# Volume per atom and density, calculated for crystals of three elements

The table lists the volume per atom and density of 21 crystals of three elements, calculated with MACE-MPA-0 in MACE. Mean atomic masses are given for reference and follow from the formulae.

```json
[
  {"crystal": "GaPtRe2", "structure": "Pmmm", "volume per atom (Å³)": 14.931, "mean atomic mass (u)": 159.3, "density (g/cm³)": 17.72},
  {"crystal": "Ta3AlCo8", "structure": "C2/m", "volume per atom (Å³)": 12.392, "mean atomic mass (u)": 86.8, "density (g/cm³)": 11.63},
  {"crystal": "W2MoSi6", "structure": "I4/mmm", "volume per atom (Å³)": 13.525, "mean atomic mass (u)": 70.2, "density (g/cm³)": 8.62},
  {"crystal": "NiWO4", "structure": "P2/c", "volume per atom (Å³)": 11.287, "mean atomic mass (u)": 51.1, "density (g/cm³)": 7.52},
  {"crystal": "VWSi4", "structure": "F222", "volume per atom (Å³)": 13.083, "mean atomic mass (u)": 57.9, "density (g/cm³)": 7.34},
  {"crystal": "Zr2NiP", "structure": "P2_1/m", "volume per atom (Å³)": 16.623, "mean atomic mass (u)": 68.0, "density (g/cm³)": 6.80},
  {"crystal": "BaFe2As2", "structure": "I4/mmm", "volume per atom (Å³)": 19.577, "mean atomic mass (u)": 79.8, "density (g/cm³)": 6.77},
  {"crystal": "VFeC", "structure": "P3m1", "volume per atom (Å³)": 9.962, "mean atomic mass (u)": 39.6, "density (g/cm³)": 6.60},
  {"crystal": "ScZrCu2", "structure": "P4/mmm", "volume per atom (Å³)": 17.384, "mean atomic mass (u)": 65.8, "density (g/cm³)": 6.29},
  {"crystal": "CeCO", "structure": "C2/m", "volume per atom (Å³)": 15.095, "mean atomic mass (u)": 56.0, "density (g/cm³)": 6.17},
  {"crystal": "BeAl2Ni3", "structure": "Cmmm", "volume per atom (Å³)": 11.084, "mean atomic mass (u)": 39.8, "density (g/cm³)": 5.97},
  {"crystal": "ScVZn2", "structure": "P4/mmm", "volume per atom (Å³)": 16.277, "mean atomic mass (u)": 56.7, "density (g/cm³)": 5.78},
  {"crystal": "Al5InN6", "structure": "P2/m", "volume per atom (Å³)": 9.286, "mean atomic mass (u)": 27.8, "density (g/cm³)": 4.97},
  {"crystal": "Mg3CdO4", "structure": "R-3m", "volume per atom (Å³)": 10.605, "mean atomic mass (u)": 31.2, "density (g/cm³)": 4.88},
  {"crystal": "Mg3Sn2O5", "structure": "Immm", "volume per atom (Å³)": 13.652, "mean atomic mass (u)": 39.0, "density (g/cm³)": 4.75},
  {"crystal": "CaGa2C2", "structure": "P2/m", "volume per atom (Å³)": 15.207, "mean atomic mass (u)": 40.7, "density (g/cm³)": 4.45},
  {"crystal": "TiMnO3", "structure": "R-3", "volume per atom (Å³)": 11.422, "mean atomic mass (u)": 30.2, "density (g/cm³)": 4.38},
  {"crystal": "TiTaAl10", "structure": "R-3", "volume per atom (Å³)": 15.806, "mean atomic mass (u)": 41.6, "density (g/cm³)": 4.37},
  {"crystal": "LiNbS2", "structure": "P6_3/mmc", "volume per atom (Å³)": 15.959, "mean atomic mass (u)": 41.0, "density (g/cm³)": 4.27},
  {"crystal": "LaMgSi", "structure": "I4_1md", "volume per atom (Å³)": 25.408, "mean atomic mass (u)": 63.8, "density (g/cm³)": 4.17},
  {"crystal": "CaMg4Sc", "structure": "P-6m2", "volume per atom (Å³)": 25.861, "mean atomic mass (u)": 30.4, "density (g/cm³)": 1.95}
]
```

Where the density is higher, the mean atomic mass is mostly higher too. VFeC and LaMgSi run against this: VFeC has the higher density (6.60 g/cm³ against 4.17 g/cm³), yet its mean atomic mass is lower, 39.6 u against 63.8 u. LaMgSi is less dense than VFeC despite its heavier atoms, because they take up more room: 25.408 Å³ per atom against 9.962 Å³. Density is mean atomic mass over volume per atom, so the larger volume outweighs the extra mass. Al5InN6 and LiNbS2 also run against the tendency. The density of Al5InN6 is higher (4.97 g/cm³ versus 4.27 g/cm³), but its mean atomic mass is lower than that of LiNbS2 (27.8 u versus 41.0 u). Density equals mean atomic mass over volume per atom. LiNbS2 has the heavier atoms, but at 15.959 Å³ per atom, against 9.286 Å³ for Al5InN6, they are spread out enough to make it the less dense. Crystals that contain magnesium (4 in the table) average 3.94 g/cm³ in density, and the rest 7.04 g/cm³. The highest density belongs to GaPtRe2 and the lowest density to CaMg4Sc.